The table below lists the bulk modulus and Debye temperature of 7 crystals of the CsCl type that contain zinc, all calculated at the r2SCAN level with GPAW 26.7.0.

```
crystal,bulk modulus (GPa),elastic Debye temperature (K)
LaZn,49.33,226.2
YZn,65.76,306.2
LuZn,76.07,263.8
ZrZn,114.65,343.2
HfZn,125.77,276.6
ZnRh,187.42,382.7
ZnIr,224.37,334.1
```

There is a general tendency for the bulk modulus to be higher in those crystals whose Debye temperature is higher. The tendency does not hold for YZn and LuZn. Although the Debye temperature of YZn is higher (306.2 K as against 263.8 K), its bulk modulus of 65.76 GPa is lower than the 76.07 GPa of LuZn. No crystal in the table exceeds ZnRh in Debye temperature (382.7 K), and none falls below LaZn (226.2 K).